Each row of the table is one of 9 films with (11-20) faces. The columns give band gap, surface energy and electron affinity, calculated with PBE and the program PySCF.

```
crystal,crystal structure,film,band gap (eV),surface energy (J/m²),electron affinity (eV)
AlInBiSb(11-20),R3m,4.6 Å,1.043,0.304,3.68
AlIn2Sb2As(11-20),P3m1,4.5 Å,1.365,0.339,3.63
Zn2TeSe(11-20),P3m1,6.3 Å,2.061,0.203,3.59
Al2SbAs(11-20),R3m,8.5 Å,0.936,0.556,4.16
BiSb(11-20),R3m,6.7 Å,0.227,0.413,4.36
Al2AsP(11-20),P3m1,7.9 Å,1.849,0.715,3.77
In2SbAs(11-20),R3m,4.5 Å,1.270,0.297,3.62
InAs(11-20),wurtzite,8.7 Å,1.027,0.377,3.96
AlGaAsN(11-20),P3m1,5.4 Å,0.475,0.361,4.54
```

The highest surface energy in the table belongs to Al2AsP(11-20), at 0.715 J/m². The lowest belongs to Zn2TeSe(11-20), at 0.203 J/m². Next we compare the surface energy with the electron affinity. Crystals with a higher surface energy mostly have a larger electron affinity as well. An example against the trend is Al2AsP(11-20) compared with AlGaAsN(11-20). With 0.715 J/m² against 0.361 J/m², Al2AsP(11-20) has the higher surface energy. Its electron affinity, however, is smaller: 3.77 eV against 4.54 eV. We now average the surface energy over two groups. For the 6 crystals that contain arsenic, the mean is 0.441 J/m². For all others it is 0.307 J/m².